All values of elastic constant C13 and minimum direct gap in this table come from PBEsol+U calculations performed with the unnamed code on 6 crystals of three elements.

```
crystal,C13 (GPa),minimum direct gap (eV)
Zn2TeSe (P3m1),32,0.55
MgZnSe2 (P3m1),37,1.65
SrCeO3 (P3m1),72,2.39
ScAgO2 (R-3m),91,2.69
CuScO2 (R-3m),100,3.07
ScAuO2 (R-3m),118,1.79
```

There is a general tendency for the minimum direct gap to be larger where the elastic constant C13 is higher. An exception is ScAuO2: its elastic constant C13 (118 GPa) is higher than that of ScAgO2 (91 GPa), yet its minimum direct gap, 1.79 eV, is smaller than that of ScAgO2 (2.69 eV). On average, crystals that contain scandium (3 of them) show an elastic constant C13 of 103 GPa, and the others one of 47 GPa.